**Computed heat capacity at 300 K and elastic constant C12 of crystals with the rock-salt structure**

This table holds 10 crystals with the rock-salt structure. Its columns give the heat capacity at 300 K and elastic constant C12. All values came from PET-OMAD-S calculations in UPET.

```
crystal  isobaric heat capacity at 300 K (J/(K·mol of atoms))  C12 (GPa)
ScN                                                      18.9         85
HfN                                                      19.7        104
YN                                                       21.1         71
LiF                                                      21.5         57
ZrP                                                      22.8         42
InP                                                      24.5         35
LiBr                                                     25.0         18
PbSe                                                     25.7         10
AgBr                                                     26.0         39
KI                                                       26.0          4
```

Heat capacity at 300 K and elastic constant C12 tended to move in opposite directions. A higher heat capacity at 300 K usually came with a lower elastic constant C12. An exception appeared with AgBr. Its heat capacity at 300 K of 26.0 J/(K·mol of atoms) exceeded the 25.0 J/(K·mol of atoms) of LiBr. Its elastic constant C12 of 39 GPa was nonetheless higher than that of LiBr, which was 18 GPa. The elastic constant C12 was highest for HfN (104 GPa) and lowest for KI (4 GPa).